# Calculated mean nearest-neighbour distance, density of states near the Fermi level and surface energy of films with (001) faces

Listed here are the mean nearest-neighbour distance, density of states near the Fermi level and surface energy of 11 films with (001) faces. Each value was computed with PBEsol in GPAW 26.7.0.

```
crystal,crystal structure,film,mean nearest-neighbour distance (Å),DOS within 0.2 eV of the Fermi level (states/eV per atom),surface energy (J/m²)
Zn2C(001),P4_2/mnm,4.9 Å,1.9185,0.6,1.745
TaC(001),rock salt,4.4 Å,2.1445,0.4,2.018
Fe(001),fcc,6.8 Å,2.4192,1.0,3.030
Ta3Si5Ge(001),C2,19.8 Å,2.5733,0.5,2.606
W(001),bcc,6.3 Å,2.6073,1.2,4.346
Ta2NbSi2Ge4(001),C222,20.0 Å,2.6106,0.6,2.058
W2Mo(001),I4/mmm,9.4 Å,2.6461,1.0,4.334
IrW(001),Pmma,19.2 Å,2.7004,0.7,2.859
Ti2Zn(001),I4/mmm,10.7 Å,2.7018,1.4,2.507
YAs(001),rock salt,11.7 Å,2.8342,0.1,0.776
Sn(001),fcc,9.5 Å,3.2280,0.5,0.427
```

A higher surface energy goes with a higher density of states near the Fermi level in most cases here. Fe(001) and Ti2Zn(001) go against this. The surface energy of Fe(001) is higher, 3.030 J/m² against 2.507 J/m². Yet its density of states near the Fermi level is lower, 1.0 states/eV per atom against 1.4 states/eV per atom. At 1.4 states/eV per atom, the density of states near the Fermi level of Ti2Zn(001) is the highest here. The density of states near the Fermi level of YAs(001), 0.1 states/eV per atom, is the lowest.